The following table summarizes calculated density of states near the Fermi level, distance to the site's neighbours and maximum atomic spin moment for 7 point defects in crystals that contain iron. The calculations employed r2SCAN as implemented in VASP.

```
crystal    crystal structure                      defect  DOS within 0.4 eV of the Fermi level (states/eV per atom)  mean distance to neighbours (Å)  max. spin moment of an atom (μB)
AlFe3             Cu3Au type                    16.7% Pd                                                       0.53                           2.6189                             2.693
Fe2N                   P-31m   O-doped, cell of 27 atoms                                                       0.53                           2.0754                             3.199
FeW3                   Fm-3m  Cu-doped, cell of 32 atoms                                                       0.61                           2.6567                             2.455
Fe                       fcc                    6.25% Co                                                       0.89                           2.5638                             2.868
Ba2NbFeO6             P4/mmm                    4.17% Cl                                                       0.18                           2.4384                             3.895
Ba2FeWO6               Fm-3m  Ni-doped, cell of 40 atoms                                                       0.20                           2.1070                             3.804
FeCo2Si              Heusler  Rh-doped, cell of 32 atoms                                                       0.41                           2.4884                             3.122
```

Of all entries, Fe with 6.25% Co shows the highest density of states near the Fermi level, 0.89 states/eV per atom, whereas the density of states near the Fermi level of Ba2NbFeO6 with 4.17% Cl, 0.18 states/eV per atom, is the lowest. With some exceptions, the crystals with a larger maximum atomic spin moment show a lower density of states near the Fermi level. One departure from the trend concerns O-doped Fe2N and Rh-doped FeCo2Si: the maximum atomic spin moment of O-doped Fe2N is larger (3.199 μB versus 3.122 μB), yet its density of states near the Fermi level (0.53 states/eV per atom) is higher than that of Rh-doped FeCo2Si (0.41 states/eV per atom).